## Calculated defect formation energy and outward shift of the neighbours of point defects in crystals that contain oxygen

Here are the defect formation energy and outward shift of the neighbours I calculated for 17 point defects in crystals that contain oxygen, using PBE as implemented in VASP 6.6.1.

```json
[
  {"crystal": "KCaCO3F", "crystal structure": "P-6m2", "defect": "O vacancy, cell of 27 atoms", "defect formation energy (eV)": 4.56, "mean outward shift of neighbours (Å)": -0.2},
  {"crystal": "MgCdSn2O6", "crystal structure": "Cm", "defect": "O vacancy (site 2 of 6), cell of 29 atoms", "defect formation energy (eV)": 3.17, "mean outward shift of neighbours (Å)": -0.2},
  {"crystal": "GaIn3O6", "crystal structure": "R3", "defect": "Ga-on-In antisite (site 2 of 3), cell of 40 atoms", "defect formation energy (eV)": -0.42, "mean outward shift of neighbours (Å)": -0.1},
  {"crystal": "YTaO4", "crystal structure": "P2/c", "defect": "Ta-on-Y antisite, cell of 24 atoms", "defect formation energy (eV)": 5.75, "mean outward shift of neighbours (Å)": 0.0},
  {"crystal": "Mg2Sn3O8", "crystal structure": "P6_3mc", "defect": "O vacancy (next to 3 Sn), cell of 25 atoms", "defect formation energy (eV)": 3.77, "mean outward shift of neighbours (Å)": 0.0},
  {"crystal": "Al2GaInO6", "crystal structure": "Cm", "defect": "O vacancy (next to 2 Al, 1 Ga and 1 In), cell of 29 atoms", "defect formation energy (eV)": 4.20, "mean outward shift of neighbours (Å)": 0.0},
  {"crystal": "InGaZnO4", "crystal structure": "R3m", "defect": "O vacancy (next to 1 Ga and 3 In), cell of 27 atoms", "defect formation energy (eV)": 4.12, "mean outward shift of neighbours (Å)": 0.0},
  {"crystal": "Si2GeSnO8", "crystal structure": "Cmm2", "defect": "O vacancy (next to 1 Ge and 2 Si), cell of 23 atoms", "defect formation energy (eV)": 4.17, "mean outward shift of neighbours (Å)": 0.0},
  {"crystal": "BaZrO3", "crystal structure": "I4/mcm", "defect": "Zr vacancy, cell of 29 atoms", "defect formation energy (eV)": 16.08, "mean outward shift of neighbours (Å)": 0.1},
  {"crystal": "ZrHf2TiO8", "crystal structure": "Cmm2", "defect": "O vacancy (site 4 of 4), cell of 23 atoms", "defect formation energy (eV)": 6.23, "mean outward shift of neighbours (Å)": 0.1},
  {"crystal": "LiTaO3", "crystal structure": "R3c", "defect": "Li vacancy, cell of 39 atoms", "defect formation energy (eV)": 4.94, "mean outward shift of neighbours (Å)": 0.1},
  {"crystal": "MgZnO2", "crystal structure": "R-3m", "defect": "Zn vacancy, −1.6% biaxial strain in the (0001) plane, cell of 27 atoms", "defect formation energy (eV)": 4.59, "mean outward shift of neighbours (Å)": 0.1},
  {"crystal": "ZnCr2O4", "crystal structure": "I4_1/amd", "defect": "Cr vacancy, cell of 27 atoms", "defect formation energy (eV)": 4.19, "mean outward shift of neighbours (Å)": 0.2},
  {"crystal": "K3Ta2NbO9", "crystal structure": "P-3m1", "defect": "Ta vacancy, cell of 29 atoms", "defect formation energy (eV)": 16.91, "mean outward shift of neighbours (Å)": 0.2},
  {"crystal": "LaBeSbO", "crystal structure": "P4/nmm", "defect": "La vacancy, cell of 31 atoms", "defect formation energy (eV)": 6.31, "mean outward shift of neighbours (Å)": 0.2},
  {"crystal": "HfTiO4", "crystal structure": "Pmn2_1", "defect": "Ti vacancy, cell of 23 atoms", "defect formation energy (eV)": 15.26, "mean outward shift of neighbours (Å)": 0.4},
  {"crystal": "Ta2O5", "crystal structure": "Pbam", "defect": "O vacancy (site 2 of 3), cell of 27 atoms", "defect formation energy (eV)": 5.94, "mean outward shift of neighbours (Å)": 0.8}
]
```

The Ta vacancy in K3Ta2NbO9 comes out with the highest defect formation energy in the table (16.91 eV), and the Ga-on-In antisite in GaIn3O6 with the lowest defect formation energy (-0.42 eV). The defect formation energy follows the outward shift of the neighbours fairly well, in the sense that crystals whose outward shift of the neighbours is larger mostly have a higher defect formation energy too. An example that does not follow the pattern is the Cr vacancy in ZnCr2O4, whose outward shift of the neighbours of 0.2 Å exceeds the 0.0 Å of the Ta-on-Y antisite in YTaO4, while the defect formation energy of the Cr vacancy in ZnCr2O4 (4.19 eV) is lower than that of the Ta-on-Y antisite in YTaO4 (5.75 eV). The 3 crystals that contain indium have a mean defect formation energy of 2.63 eV, while the others average 7.28 eV.

The defect energies are for neutral defects, with atoms exchanged with the pure elements.